Maximum atomic spin moment, degree of spin polarisation near the Fermi level, mean nearest-neighbour distance and density of states near the Fermi level of crystals that contain gold

The maximum atomic spin moment, degree of spin polarisation near the Fermi level, mean nearest-neighbour distance and density of states near the Fermi level tabulated here were calculated for 7 crystals that contain gold. The calculations used PBEsol and were run in VASP 6.6.1.

```
crystal            max. spin moment of an atom (μB)  degree of spin polarisation (%)  mean nearest-neighbour distance (Å)  DOS within 0.2 eV of the Fermi level (states/eV per atom)
Ni3Au (Fm-3m)                                   0.5                            60.14                                 2.51                                                       1.37
Pr2AuO4 (I4/mmm)                                1.8                            97.36                                 2.22                                                       1.97
Mn2Au3Ir3 (P-4m2)                               3.8                            41.83                                 2.72                                                       0.86
In2CoAu (P3m1)                                  1.3                            61.99                                 2.68                                                       0.86
MnInNiAu (F-43m)                                3.7                            29.57                                 2.71                                                       0.57
NdCdAu (P6_3/mmc)                               3.2                            71.07                                 2.96                                                       2.50
Zn4CdCoAu2 (R-3m)                               0.8                            16.73                                 2.57                                                       0.39
```

Taken as a whole, the table suggests that a larger mean nearest-neighbour distance usually accompanies a larger maximum atomic spin moment. One departure from the trend involves Pr2AuO4 and Zn4CdCoAu2. The maximum atomic spin moment is 1.8 μB for Pr2AuO4 and 0.8 μB for Zn4CdCoAu2, whereas the mean nearest-neighbour distance is 2.22 Å and 2.57 Å respectively, so the mean nearest-neighbour distance of Pr2AuO4 is smaller despite its larger maximum atomic spin moment. The mean nearest-neighbour distance ranges from 2.22 Å for Pr2AuO4 up to 2.96 Å for NdCdAu.